The table below lists effective electron mass and minimum direct gap for 8 crystals of four elements, calculated with vdW-DF-C09 in SIESTA 5.4.2. Structural relaxation was done separately, with rev-vdW-DF2, before these runs.

| crystal | electron mass (mₑ) | minimum direct gap (eV) |
|---|---|---|
| GeSnBi4Te8 (C2/m) | 0.1 | 0.4 |
| WMo3Te5Se3 (P3m1) | 0.7 | 0.5 |
| W2Mo2TeSe7 (P3m1) | 0.8 | 0.8 |
| GaB3P2N2 (R3m) | 0.5 | 1.1 |
| TaSn2BiO6 (Pmm2) | 0.6 | 1.7 |
| Ca2TaBiO6 (Pmm2) | 2.0 | 1.9 |
| Sr2TaBiO6 (Pmm2) | 2.3 | 2.1 |
| Ba2TaBiO6 (Pmm2) | 1.1 | 2.2 |

Minimum direct gap generally follows effective electron mass: crystals whose effective electron mass is larger mostly have a larger minimum direct gap. WMo3Te5Se3 and GaB3P2N2 run against this tendency. WMo3Te5Se3 has the larger effective electron mass, 0.7 mₑ against 0.5 mₑ, yet its minimum direct gap is smaller: 0.5 eV against 1.1 eV. The same deviation appears for W2Mo2TeSe7 and TaSn2BiO6. With 0.8 mₑ against 0.6 mₑ, the effective electron mass of W2Mo2TeSe7 is larger. Its minimum direct gap, 0.8 eV, is nevertheless smaller than that of TaSn2BiO6, 1.7 eV. Mean effective electron mass is 1.5 mₑ for the 4 crystals that contain tantalum and 0.5 mₑ for the rest. Effective electron mass shows no steady trend down the group: Ca2TaBiO6 2.0 mₑ, Sr2TaBiO6 2.3 mₑ, Ba2TaBiO6 1.1 mₑ.